Computed work function and density of states near the Fermi level of films with (110) faces

Below are work function and density of states near the Fermi level of 11 films with (110) faces. They come from LDA calculations run in GPAW. These calculations start from structures already relaxed with PBE.

| crystal | crystal structure | film | work function (eV) | DOS within 0.2 eV of the Fermi level (states/eV per atom) |
|---|---|---|---|---|
| CuAu(110) | P4/mmm | 8.1 Å | 5.3 | 0.319 |
| GaCo(110) | – | 12 Å, Ga at the surface | 5.1 | 0.600 |
| AlCo(110) | CsCl type | 14.1 Å | 5.1 | 0.528 |
| TaNi2(110) | – | 11 Å, Ni at the surface | 5.0 | 0.583 |
| TaW(110) | CsCl type | 6.9 Å | 5.0 | 0.938 |
| Al2CoRu(110) | Heusler | 4.1 Å | 5.0 | 1.627 |
| Ti4Ta5Ni6(110) | – | 11 Å, Ti at the surface | 4.7 | 1.254 |
| VB(110) | rock salt | 10.6 Å | 4.5 | 0.710 |
| YZn2Cu3(110) | – | 7 Å, Zn at the surface | 4.5 | 0.613 |
| InAuSn(110) | C2/m | 10.7 Å | 4.4 | 0.470 |
| HfNbC2(110) | P4/mmm | 6.9 Å | 3.7 | 0.274 |

Between the density of states near the Fermi level and the work function, this table shows no clear connection. Al2CoRu(110) has the highest density of states near the Fermi level in the table, at 1.627 states/eV per atom. HfNbC2(110) has the lowest, at 0.274 states/eV per atom.